**Computed effective electron mass and effective hole mass for a set of crystals of space group P-4m2**

The following table collects effective electron mass and effective hole mass for 9 crystals of space group P-4m2. These are calculated values, obtained with PBE using GPAW 26.7.0. Before these calculations, the structures had been relaxed with another method, PBEsol. The mean atomic mass follows from the formula alone, so it is not among the calculated results.

| crystal | electron mass (mₑ) | hole mass (mₑ) | mean atomic mass (u) |
|---|---|---|---|
| ScInN2 | 0.3 | 1.129 | 47 |
| MgZnCd2O4 | 0.1 | 0.353 | 47 |
| ScAlP2 | 0.5 | 0.950 | 33 |
| InBN2 | 0.2 | 0.327 | 38 |
| ScAlAs2 | 0.5 | 0.858 | 55 |
| Cd2SeS | 0.1 | 0.221 | 84 |
| RbTiCuN2 | 0.4 | 1.446 | 45 |
| ScAlN2 | 0.6 | 1.910 | 25 |
| MgHgS2 | 0.2 | 0.351 | 72 |

If we compare the effective electron mass with the effective hole mass, we see a general tendency for a larger effective electron mass to come with a larger effective hole mass. InBN2 and MgZnCd2O4 are one example that goes against this tendency. InBN2 has the larger effective electron mass (0.2 mₑ against 0.1 mₑ), but its effective hole mass is smaller: 0.327 mₑ against 0.353 mₑ. The tendency does not hold for ScAlAs2 and ScInN2 either. Of the two, ScAlAs2 has the larger effective electron mass, 0.5 mₑ against 0.3 mₑ for ScInN2, while its effective hole mass, 0.858 mₑ, is smaller than the 1.129 mₑ found for ScInN2. The series ScAlN2 1.910 mₑ, ScAlP2 0.950 mₑ, ScAlAs2 0.858 mₑ differs in a single element, taken further down the same group each time. Along it the effective hole mass drops at every step.